The following values of maximum atomic spin moment and maximum gap near the Fermi level were calculated for 7 point defects in crystals that contain oxygen with HSEsol, using VASP 6.6.1. All structures were relaxed with PBE before these calculations.

| crystal | crystal structure | defect | max. spin moment of an atom (μB) | max. gap near the Fermi level (eV) |
|---|---|---|---|---|
| Zr3HfO8 | I-42m | 16.7% Bi | 0.15 | 3.6 |
| ZnIn2O4 | spinel | Zn-on-In antisite, cell of 28 atoms | 0.15 | 1.8 |
| Mg2ZnO3 | P-3m1 | Zn vacancy, cell of 23 atoms | 0.26 | 4.3 |
| Mg3ZnO4 | R-3m | Mg vacancy (site 2 of 2), cell of 31 atoms | 0.26 | 4.2 |
| YTaO4 | C2/m | 25% Hf | 0.49 | 3.8 |
| Na5ReO6 | C2/m | 20% Mg | 0.82 | 1.6 |
| BiFeO3 | R3c | Fe-on-Bi antisite, cell of 30 atoms | 4.19 | 2.5 |

The maximum gap near the Fermi level varies without clear dependence on the maximum atomic spin moment in this table. At 4.3 eV, the maximum gap near the Fermi level of the Zn vacancy in Mg2ZnO3 is the largest in the set. That of Na5ReO6 with 20% Mg, 1.6 eV, is the smallest.